A survey of crystals that contain germanium by calculated Debye temperature, Young's modulus and mean nearest-neighbour distance

Calculations with MACE-MPA-0 in MACE 0.3.16 supply the Debye temperature, Young's modulus and mean nearest-neighbour distance of the 15 crystals that contain germanium gathered in the following table.

| crystal | structure | elastic Debye temperature (K) | Young's modulus (GPa) | mean nearest-neighbour distance (Å) |
|---|---|---|---|---|
| AlCo4Ge3 | R3 | 481.2 | 232.3 | 2.371 |
| TaWSi2Ge2 | Amm2 | 473.7 | 322.3 | 2.672 |
| Ir8Si7Ge | Cm | 359.9 | 233.4 | 2.424 |
| Fe2SiGe | P2_1 | 538.1 | 254.0 | 2.316 |
| Zn2GeO4 | I-42d | 398.1 | 103.9 | 1.842 |
| PtRu3Si3Ge | Pm | 432.3 | 244.0 | 2.446 |
| Ti2CoAuGe2 | Pmn2_1 | 353.8 | 165.1 | 2.509 |
| Mg2SiGeO6 | R3 | 775.0 | 263.9 | 1.867 |
| Ga2GeS | I-42d | 266.9 | 60.6 | 2.439 |
| CoNi2Ge6 | Immm | 310.7 | 105.1 | 2.470 |
| Hf4TiSiGeSnO16 | Pmmm | 539.8 | 258.1 | 1.943 |
| GeSn2Pb3 | Cm | 109.9 | 22.9 | 2.780 |
| Ti3GeO8 | C2/m | 732.9 | 271.2 | 1.936 |
| HfSi4Ge2C3 | I-4m2 | 326.6 | 82.4 | 2.035 |
| GeSe | R3m | 193.6 | 38.4 | 2.691 |

Between Zn2GeO4 and GeSn2Pb3 lies the full spread in mean nearest-neighbour distance, from 1.842 Å to 2.780 Å. Crystals with a higher Debye temperature mostly have a smaller mean nearest-neighbour distance. For TaWSi2Ge2, the Debye temperature of 473.7 K exceeds the 326.6 K of HfSi4Ge2C3, yet its mean nearest-neighbour distance is larger, 2.672 Å against 2.035 Å, contrary to the trend. A further exception is found for Fe2SiGe and Zn2GeO4. Fe2SiGe has the higher Debye temperature (538.1 K against 398.1 K), yet its mean nearest-neighbour distance of 2.316 Å is larger than the 1.842 Å of Zn2GeO4.